Computed Young's modulus and longitudinal speed of sound for a set of crystals of space group C2/m

Calculations with LDA, carried out in CP2K 2026.2, gave the Young's modulus and longitudinal speed of sound of 14 crystals of space group C2/m shown in the table.

| crystal | Young's modulus (GPa) | longitudinal speed of sound (km/s) |
|---|---|---|
| Ge3SnTe4 | 96.1 | 4.03 |
| SnPb2TeS2 | 81.1 | 3.63 |
| GeSn2Se4 | 49.9 | 3.55 |
| Si3Ge | 155.7 | 7.38 |
| Sn7TeSe6 | 82.4 | 3.95 |
| Ti2SiGe | 162.6 | 6.29 |
| Si3Sn | 130.3 | 6.33 |
| ScInCu2O4 | 109.9 | 6.00 |
| Ca6Ge2SO | 61.5 | 5.23 |
| Si | 139.4 | 8.43 |
| Al3Cu | 108.8 | 6.14 |
| Pb7TeSe6 | 83.9 | 3.40 |
| Ge7TeSe6 | 123.9 | 4.74 |
| GeSn2Te2Se2 | 43.8 | 3.40 |

Crystals with a higher longitudinal speed of sound generally had a higher Young's modulus, although the trend was not strict. Compared with Pb7TeSe6, Ca6Ge2SO had a higher longitudinal speed of sound (5.23 km/s against 3.40 km/s) but a lower Young's modulus (61.5 GPa against 83.9 GPa), contrary to the trend. An additional deviation was observed between Si and Ti2SiGe. Compared with Ti2SiGe, Si showed a higher longitudinal speed of sound (8.43 km/s against 6.29 km/s), while its Young's modulus was lower (139.4 GPa against 162.6 GPa).